Mean nearest-neighbour distance, band gap, density and lattice parameter c for a set of crystals of space group I-42m

For 11 crystals of space group I-42m, the mean nearest-neighbour distance, band gap, density and lattice parameter c were calculated with OFR2, using VASP 6.6.1, and are collected in the table that follows.

```
crystal     mean nearest-neighbour distance (Å)  band gap (eV)  density (g/cm³)  c (Å)
AlCd2AgSe4                               2.4844          0.981            5.366  11.53
MgCd2HgSe4                               2.5883          0.862            5.722  12.15
GaCd2AgSe4                               2.4947          0.586            5.683  11.57
Cu2HgSiS4                                2.2361          0.508            5.299  10.22
InCd2AgSe4                               2.6103          0.373            5.692  11.99
CdAu2SnTe4                               2.7351          0.000            7.259  12.67
ZnCu2GeSe4                               2.3899          0.000            5.627  11.12
TlCd2AgSe4                               2.6268          0.000            6.233  12.13
CdAu2GeTe4                               2.6816          0.000            7.313  12.37
CdAu2SiTe4                               2.6284          0.000            7.175  12.25
Cu3SbSe4                                 2.4104          0.000            5.858  11.21
```

The largest mean nearest-neighbour distance in the table belongs to CdAu2SnTe4 (2.7351 Å), the smallest to Cu2HgSiS4 (2.2361 Å). On the whole, crystals with a larger mean nearest-neighbour distance also have a larger lattice parameter c. The tendency does not hold in every case. Compare InCd2AgSe4 and MgCd2HgSe4: the former has the larger mean nearest-neighbour distance (2.6103 Å against 2.5883 Å), but its lattice parameter c is smaller (11.99 Å against 12.15 Å).